**Table: band gaps for crystals that contain indium**

Runs with LDA in ABINIT give the band gaps of 8 crystals that contain indium shown below. All structures were relaxed with PBE before these calculations. Unlike the other values, the mean atomic mass follows directly from the formula.

```
crystal	structure	band gap (eV)	mean atomic mass (u)
LiIn2Rh	Heusler	0.000	84.9
InN	rock salt	0.000	64.4
InBC	P-6m2	0.000	45.9
Sc2InN3	P-3m1	0.420	41.1
Al3InP4	R3m	1.110	40.0
Sc2AlInN4	Cm	1.227	36.0
AlGaIn2O6	P-6m2	1.521	42.2
ScAl2InN4	Pm	2.111	33.7
```

As a rule, where the mean atomic mass is higher, the band gap is smaller. Compare AlGaIn2O6 with Al3InP4: the mean atomic mass of AlGaIn2O6 is higher at 42.2 u (against 40.0 u), but its band gap of 1.521 eV is larger than the 1.110 eV of Al3InP4. Crystals that contain aluminium (4 in the table) average 1.492 eV in band gap, against 0.105 eV for the others.